## Calculated maximum atomic spin moment and maximum gap near the Fermi level for manganese-doped crystals

For 9 manganese-doped crystals, we calculated the maximum atomic spin moment and maximum gap near the Fermi level with HSE06, using the unnamed code. The results are collected in the table that follows. The crystal structures used here had been relaxed beforehand with a different method, r2SCAN.

| crystal | crystal structure | defect | max. spin moment of an atom (μB) | max. gap near the Fermi level (eV) |
|---|---|---|---|---|
| SrTiO3 | I4/mcm | Mn-doped, cell of 40 atoms | 2.71 | 2.8 |
| BiFeO3 | R3c | Mn-doped, cell of 30 atoms | 3.93 | 2.7 |
| SnO2 | P4_2/mnm | Mn-doped, cell of 24 atoms | 2.84 | 2.5 |
| Cu2AgPS4 | I-42m | Mn-doped, cell of 32 atoms | 3.90 | 1.7 |
| CdTe | wurtzite | Mn-doped, cell of 36 atoms | 4.61 | 1.6 |
| RuS2 | Pnnm | Mn-doped, cell of 24 atoms | 1.15 | 1.5 |
| InS | Pnnm | Mn-doped, cell of 32 atoms | 4.27 | 1.1 |
| YGa2N3 | P3m1 | Mn-doped, cell of 24 atoms | 3.48 | 0.8 |
| Ba2LaRuO6 | P-1 | Mn-doped, cell of 40 atoms | 2.84 | 0.7 |

The maximum gap near the Fermi level ranges from 0.7 eV for Mn-doped Ba2LaRuO6 up to 2.8 eV for Mn-doped SrTiO3. Among these crystals, no consistent link between the maximum atomic spin moment and the maximum gap near the Fermi level stands out.

The 4 crystals that contain oxygen have a mean maximum gap near the Fermi level of 2.2 eV, while the rest average 1.3 eV. Although Mn-doped BiFeO3 and Mn-doped Cu2AgPS4 share almost the same maximum atomic spin moment, 3.93 μB and 3.90 μB, the maximum gap near the Fermi level of Mn-doped BiFeO3 is 2.7 eV and that of Mn-doped Cu2AgPS4 is 1.7 eV.